# Crystals that contain fluorine, volume per atom, formation energy and density

This entry collects volume per atom, formation energy and density of 8 crystals that contain fluorine. We calculated everything with PBE+D3(BJ), using ABINIT.

```
crystal	structure	volume per atom (Å³)	formation energy (eV/atom)	density (g/cm³)
MgF2	rutile	11.15	-3.555	3.09
K2AlF5	P4/mmm	16.59	-3.272	2.50
RbF	CsCl type	19.97	-2.659	4.34
Cs2SiF6	Fm-3m	20.04	-3.205	3.75
Cs2GeF6	Fm-3m	20.83	-2.801	4.01
Cs2PbF6	Fm-3m	22.75	-2.441	4.76
RbF	rock salt	23.04	-2.734	3.76
RbF	zinc blende	30.51	-2.623	2.84
```

RbF (zinc blende) comes out with the largest volume per atom, 30.51 Å³. The smallest volume per atom belongs to MgF2, at 11.15 Å³. In most cases the crystal with the higher formation energy also has the larger volume per atom. RbF (CsCl type) and Cs2GeF6 don't fit this. The formation energy of RbF (CsCl type) is higher (-2.659 eV/atom vs. -2.801 eV/atom), but its volume per atom of 19.97 Å³ is smaller than the 20.83 Å³ of Cs2GeF6.